Calculated values only: ionisation energy, minimum direct gap and surface energy of 8 films with (110) faces, obtained with GPAW at the r2SCAN level.

| crystal | crystal structure | film | ionisation energy (eV) | minimum direct gap (eV) | surface energy (J/m²) |
|---|---|---|---|---|---|
| CsKF2(110) | P4/mmm | 11.4 Å | 5.5 | 5.2 | 0.1 |
| TiCoBi(110) | half-Heusler | 10.5 Å | 4.3 | 0.3 | 1.6 |
| SrCaTe2(110) | P4/mmm | 16.2 Å | 4.7 | 2.2 | 0.3 |
| InAs(110) | zinc blende | 12.9 Å | 5.1 | 0.9 | 0.6 |
| GaAs(110) | zinc blende | 10.1 Å | 5.2 | 1.5 | 0.7 |
| MgSe(110) | zinc blende | 16.8 Å | 6.5 | 3.4 | 0.5 |
| GaSb(110) | zinc blende | 13.0 Å | 4.7 | 1.0 | 0.6 |
| CaC2(110) | I4/mmm | 8.1 Å | 5.1 | 2.3 | 0.5 |

In general, the surface energy falls as the minimum direct gap rises, with a few departures. Compare GaAs(110) with InAs(110). The minimum direct gap of GaAs(110) is 1.5 eV, that of InAs(110) 0.9 eV, and yet the surface energy of GaAs(110) (0.7 J/m²) is higher than that of InAs(110) (0.6 J/m²). Of all entries, TiCoBi(110) has the highest surface energy (1.6 J/m²) and CsKF2(110) the lowest (0.1 J/m²).